# Calculated band gap and elastic constant C12 of crystals of three elements

Below are 8 crystals of three elements, each with its band gap and elastic constant C12 as calculated with PBE in the unnamed plane-wave code.

| crystal | band gap (eV) | C12 (GPa) |
|---|---|---|
| InPt5Pb (P4/mmm) | 0.0 | 138.12 |
| TaRuSb (half-Heusler) | 0.7 | 131.23 |
| Si2PbN4 (I-42d) | 0.8 | 124.18 |
| Al2FeCo (Heusler) | 0.0 | 118.87 |
| GeSn5N8 (I-4) | 0.2 | 83.44 |
| In4SbAs3 (P3m1) | 0.0 | 34.20 |
| Si4Ge5Pb (I-4m2) | 0.0 | 27.51 |
| Zn3TeS2 (I-4m2) | 1.1 | 25.46 |

Sorting by band gap leaves the elastic constant C12 without a recognizable pattern.